Mean nearest-neighbour distance, density and band gap of crystals of three elements

Here are 6 crystals of three elements together with their mean nearest-neighbour distance, density and band gap. These values are calculated, not measured: the method is revPBE+D3(BJ), and the program is the unnamed code. The mean atomic mass listed here follows from the formula and does not depend on the calculations.

| crystal | mean nearest-neighbour distance (Å) | density (g/cm³) | band gap (eV) | mean atomic mass (u) |
|---|---|---|---|---|
| LuAlO3 (R-3c) | 1.9501 | 8.33 | 5.21 | 50 |
| LaAlO3 (R-3c) | 2.0225 | 6.52 | 4.06 | 43 |
| ScAlO3 (R-3c) | 1.9145 | 4.21 | 4.02 | 24 |
| AlBiO3 (R-3c) | 2.0073 | 8.74 | 2.57 | 57 |
| AlInO3 (R-3c) | 1.9500 | 6.27 | 2.15 | 38 |
| In2SeS (P-3m1) | 2.5943 | 5.18 | 0.64 | 85 |

In most rows, the mean nearest-neighbour distance is larger when the mean atomic mass is higher. This is a tendency rather than a strict rule. An exception appears with LuAlO3 and LaAlO3. Although LuAlO3 has the higher mean atomic mass (50 u against 43 u), its mean nearest-neighbour distance of 1.9501 Å is smaller than the 2.0225 Å of LaAlO3. The largest mean nearest-neighbour distance in the table belongs to In2SeS (2.5943 Å). The smallest belongs to ScAlO3 (1.9145 Å).